This table summarizes calculated values of volume per atom and band gap for 12 crystals of space group I-42m that contain oxygen. Each value comes from r2SCAN, as implemented in GPAW.

```
crystal    volume per atom (Å³)  band gap (eV)
KNb2BiO6                  12.89          0.000
Cu2SnO4                   12.30          0.000
KScNb2O6                  12.05          0.000
KYNb2O6                   12.47          0.000
KLaNb2O6                  12.94          0.000
Zn3CdO4                   12.74          0.693
ScTi2AuO6                 10.92          1.084
MgZn3O4                   11.78          1.850
CaTi2PbO6                 11.76          2.158
NaLaTi2O6                 11.57          2.487
LaYAl2O6                  10.56          4.174
Zr3HfO8                   11.20          4.764
```

In terms of volume per atom, the table spans from LaYAl2O6, at 10.56 Å³, up to KLaNb2O6, at 12.94 Å³. On the whole, the band gap is smaller where the volume per atom is larger, although the trend is not strict. Not every pair follows this pattern. Although Zn3CdO4 has a larger volume per atom than KScNb2O6, 12.74 Å³ versus 12.05 Å³, its band gap of 0.693 eV is larger than that of KScNb2O6, which is 0.000 eV. The calculations leave open whether all of these crystals can be made. Several exist, so far, only on paper.